The following 13 crystals that contain germanium are listed with their volume per atom and density, as calculated in VASP with PBEsol. The mean atomic mass is not a calculated result. It follows from the formula. Some of these crystals exist only on paper. The calculations do not show whether each can be made.

```json
[
  {"crystal": "TlGeN2 (P6_3/mmc)", "volume per atom (Å³)": 16.321, "mean atomic mass (u)": 76.26, "density (g/cm³)": 7.759},
  {"crystal": "ZrHfSi3Ge (C2)", "volume per atom (Å³)": 16.330, "mean atomic mass (u)": 71.10, "density (g/cm³)": 7.230},
  {"crystal": "Mg8Ge3Pb (Pm-3m)", "volume per atom (Å³)": 22.651, "mean atomic mass (u)": 51.63, "density (g/cm³)": 3.785},
  {"crystal": "GeSiC2 (P31m)", "volume per atom (Å³)": 11.515, "mean atomic mass (u)": 31.18, "density (g/cm³)": 4.497},
  {"crystal": "Ga2Pt6Ge (P-6)", "volume per atom (Å³)": 15.155, "mean atomic mass (u)": 153.62, "density (g/cm³)": 16.832},
  {"crystal": "GeSn3 (C2/c)", "volume per atom (Å³)": 24.783, "mean atomic mass (u)": 107.19, "density (g/cm³)": 7.182},
  {"crystal": "InAu3Ge4 (P-3m1)", "volume per atom (Å³)": 20.596, "mean atomic mass (u)": 124.53, "density (g/cm³)": 10.040},
  {"crystal": "VMoSiGe3 (Cm)", "volume per atom (Å³)": 14.165, "mean atomic mass (u)": 65.48, "density (g/cm³)": 7.676},
  {"crystal": "HfGe5Pb4 (I-4)", "volume per atom (Å³)": 30.848, "mean atomic mass (u)": 137.04, "density (g/cm³)": 7.377},
  {"crystal": "Ni3Si2Ge (Pm)", "volume per atom (Å³)": 11.835, "mean atomic mass (u)": 50.81, "density (g/cm³)": 7.130},
  {"crystal": "MgCdGe2P4 (I-4)", "volume per atom (Å³)": 22.023, "mean atomic mass (u)": 50.73, "density (g/cm³)": 3.825},
  {"crystal": "Ti4Si7Ge (C2)", "volume per atom (Å³)": 14.011, "mean atomic mass (u)": 38.39, "density (g/cm³)": 4.550},
  {"crystal": "Fe3GePb2 (P-6m2)", "volume per atom (Å³)": 17.323, "mean atomic mass (u)": 109.09, "density (g/cm³)": 10.457}
]
```

As a tendency, density is higher in crystals whose mean atomic mass is higher. Mg8Ge3Pb and Ti4Si7Ge depart from this. The mean atomic mass of Mg8Ge3Pb is higher (51.63 u against 38.39 u), but its density is lower (3.785 g/cm³ against 4.550 g/cm³). Although the atoms of Mg8Ge3Pb are heavier on average, it is the less dense of the two. The reason is its larger volume per atom: 22.651 Å³, compared with 14.011 Å³ for Ti4Si7Ge. GeSn3 and VMoSiGe3 form another exception: GeSn3 has the higher mean atomic mass (107.19 u against 65.48 u), yet its density is lower (7.182 g/cm³ against 7.676 g/cm³). The density of GeSn3 is below that of VMoSiGe3 while its mean atomic mass is higher. Density is mean atomic mass divided by volume per atom, and the atoms of GeSn3 take up more room (24.783 Å³ against 14.165 Å³). Ga2Pt6Ge has the highest density in the table (16.832 g/cm³), Mg8Ge3Pb the lowest (3.785 g/cm³).